Listed: shear modulus, elastic constant C12 and mean nearest-neighbour distance of 9 crystals of space group P6_3mc. All values were calculated with r2SCAN in VASP 6.6.1.

| crystal | shear modulus (GPa) | C12 (GPa) | mean nearest-neighbour distance (Å) |
|---|---|---|---|
| KSnSb | 14.87 | 15.49 | 3.1323 |
| KGeSb | 18.94 | 16.94 | 2.9713 |
| KSnP | 21.14 | 20.69 | 2.8306 |
| AlGaInSb3 | 27.95 | 33.09 | 2.6973 |
| HgS | 14.51 | 51.35 | 2.5708 |
| MgS | 21.50 | 51.62 | 2.4465 |
| Ga4SbP3 | 49.66 | 46.64 | 2.4008 |
| Ga4SbN3 | 52.33 | 85.59 | 2.0696 |
| SiC | 204.36 | 109.63 | 1.8836 |

The highest shear modulus in the table is found for SiC (204.36 GPa), the lowest for HgS (14.51 GPa). As a rule, the mean nearest-neighbour distance falls as the shear modulus rises in this table. Against the tendency, the mean nearest-neighbour distance of KGeSb is larger than that of HgS (2.9713 Å against 2.5708 Å), although KGeSb has the higher shear modulus (18.94 GPa against 14.51 GPa).